### Formation energy and volume per atom across crystals of space group C2

For 13 crystals of space group C2, the formation energy and volume per atom were calculated with r2SCAN using VASP 6.6.1, and the results are collected below. The mean atomic mass needs no calculation, since the formula alone fixes it.

```
crystal	formation energy (eV/atom)	mean atomic mass (u)	volume per atom (Å³)
In5Sb2As3	-0.3222	104.24	31.0
GaIn3Hg2Se8	-0.5892	103.37	28.8
TaWSi2Ge2	-0.0747	94.37	15.0
LaY3Te4O4	-2.5284	81.67	21.5
Nb4As3N	-0.6228	76.30	16.1
Sc2In2Sb3F3	-1.7222	74.18	25.6
TaVP2	-0.9085	73.46	14.6
Ti2Ta2NbVSi12	-0.4887	52.14	14.0
AlGaCu2Se2O2	-1.0945	51.72	16.1
Al3Ga6InSb2P12	-0.3127	51.22	21.8
Ti2TaNbV2N6	-1.4311	46.29	9.7
TiSn2O6	-2.2486	42.36	12.8
Li4ZrTiO6	-2.9693	21.90	9.3
```

Crystals with a higher mean atomic mass mostly have a larger volume per atom as well. TaWSi2Ge2 does not fit this tendency. Its mean atomic mass is higher than that of Al3Ga6InSb2P12 (94.37 u against 51.22 u), yet its volume per atom is smaller (15.0 Å³ against 21.8 Å³). For the 4 crystals that contain indium, the mean volume per atom is 26.8 Å³, while the other crystals average 14.3 Å³. Looking at the volume per atom, Li4ZrTiO6 is at the low end of the table with 9.3 Å³ and In5Sb2As3 at the high end with 31.0 Å³. Although the mean atomic mass is almost the same for Sc2In2Sb3F3 and TaVP2, at 74.18 u and 73.46 u, the volume per atom differs clearly: 25.6 Å³ against 14.6 Å³.